### The maximum zone-centre phonon frequency without LO shift, elastic constant C33 and longitudinal speed of sound of crystals that contain sulfur

The table lists the maximum zone-centre phonon frequency without LO shift, elastic constant C33 and longitudinal speed of sound of 6 crystals that contain sulfur, calculated with LDA in CP2K 2026.2.

| crystal | structure | max. phonon at Γ, no LO shift (cm⁻¹) | C33 (GPa) | longitudinal speed of sound (km/s) |
|---|---|---|---|---|
| GeSnSeS | P3m1 | 268.6 | 41 | 3.19 |
| Hg5Se2S3 | I-4m2 | 268.0 | 71 | 3.20 |
| LaSc2S4I | P4/mmm | 331.0 | 77 | 4.78 |
| Cd2HgSeS2 | P3m1 | 293.9 | 94 | 3.69 |
| CdS | wurtzite | 302.1 | 102 | 4.24 |
| GeSnS2 | P4/mmm | 177.1 | 181 | 4.86 |

No crystal in the table exceeds the maximum zone-centre phonon frequency without LO shift of LaSc2S4I (331.0 cm⁻¹), and none falls below that of GeSnS2 (177.1 cm⁻¹). The elastic constant C33 does not follow the maximum zone-centre phonon frequency without LO shift in any clear way here.